### Table of formation energy and maximum atomic spin moment for crystals of three elements

The table lists the formation energy and maximum atomic spin moment of 8 crystals of three elements, which we calculate with PBE+U in VASP 6.6.1. The formula alone gives the mean atomic mass, so this column is not a calculated result.

| crystal | structure | formation energy (eV/atom) | mean atomic mass (u) | max. spin moment of an atom (μB) |
|---|---|---|---|---|
| Li5V2F13 | C2/m | −3.059 | 19.2 | 1.01 |
| Ni2OF2 | P4_2/nmc | −1.644 | 34.3 | 1.79 |
| Zn4FeO5 | P1 | −1.704 | 39.7 | 3.72 |
| Ba3CrF10 | Cmcm | −3.614 | 46.7 | 2.14 |
| La3CrO6 | Cmc2_1 | −3.422 | 56.5 | 2.85 |
| GdRh4C | P6/mmm | −0.248 | 96.8 | 6.92 |
| EuTlCo | Pnma | 0.111 | 138.4 | 6.78 |
| EuGa2Ir3 | P6/mmm | −0.487 | 144.7 | 6.68 |

- We see maximum atomic spin moment and mean atomic mass move together in most rows: a crystal with a larger maximum atomic spin moment usually has a higher mean atomic mass.
- The tendency does not hold for GdRh4C and EuGa2Ir3. Although GdRh4C has the larger maximum atomic spin moment of the two, 6.92 μB against 6.68 μB, its mean atomic mass of 96.8 u is lower than the 144.7 u of EuGa2Ir3.
- The mean maximum atomic spin moment comes to 1.65 μB for the 3 crystals that contain fluorine and to 5.39 μB for the others.
- Of all entries, GdRh4C shows the largest maximum atomic spin moment (6.92 μB) and Li5V2F13 the smallest maximum atomic spin moment (1.01 μB).